For 6 crystals of three elements, net spin moment per atom and volume per atom were computed using PBEsol in the unnamed code, and the results are collected below.

<table>
<tr><th>crystal</th><th>net moment per atom (μB)</th><th>volume per atom (Å³)</th></tr>
<tr><td>UWB4 (Cmmm)</td><td>0.10</td><td>10.25</td></tr>
<tr><td>TiCrN2 (P4/mmm)</td><td>0.60</td><td>8.92</td></tr>
<tr><td>CdCoO2 (P4/nmm)</td><td>0.76</td><td>11.21</td></tr>
<tr><td>Nd2CuO4 (I4/mmm)</td><td>0.80</td><td>12.71</td></tr>
<tr><td>Er3InN (Pm-3m)</td><td>1.58</td><td>21.54</td></tr>
<tr><td>Mn3Ni2Pt (Pmma)</td><td>2.14</td><td>12.76</td></tr>
</table>

The volume per atom mostly follows the net spin moment per atom: the larger the one, the larger the other, with some exceptions. Compare TiCrN2 with UWB4. The net spin moment per atom of TiCrN2 is 0.60 μB, that of UWB4 0.10 μB, and yet the volume per atom of TiCrN2 (8.92 Å³) is smaller than that of UWB4 (10.25 Å³). Of all entries, Er3InN has the largest volume per atom (21.54 Å³) and TiCrN2 the smallest (8.92 Å³).